Calculations with r2SCAN+D4, run in the unnamed code, supplied the static permittivity, lattice parameter a, minimum direct gap and minimum optical phonon frequency of the 6 crystals of space group P-43m collected in the table below.

```
crystal,static relative permittivity,a (Å),minimum direct gap (eV),min. optical phonon at Γ (cm⁻¹)
Al3BN4,9.61,4.18,3.98,352.0
CuBC4N4,3.32,5.37,3.61,78.4
Zn4SeS3,8.66,5.44,2.45,83.6
Al3BP4,10.04,5.24,1.53,166.6
Al3BAs4,10.93,5.45,1.44,113.1
Cd4SeS3,9.22,5.92,1.41,47.7
```

The lattice parameter a spans a range from 4.18 Å for Al3BN4 up to 5.92 Å for Cd4SeS3. In most cases, the crystals with the larger lattice parameter a turn out to be the ones with the smaller minimum direct gap. The comparison between CuBC4N4 and Al3BP4 breaks the pattern. The lattice parameter a is 5.37 Å for CuBC4N4 and 5.24 Å for Al3BP4, but the minimum direct gap of CuBC4N4, 3.61 eV, is larger than the 1.53 eV found for Al3BP4. A mean lattice parameter a of 4.96 Å for the 3 crystals that contain aluminium stands against 5.58 Å for all the others.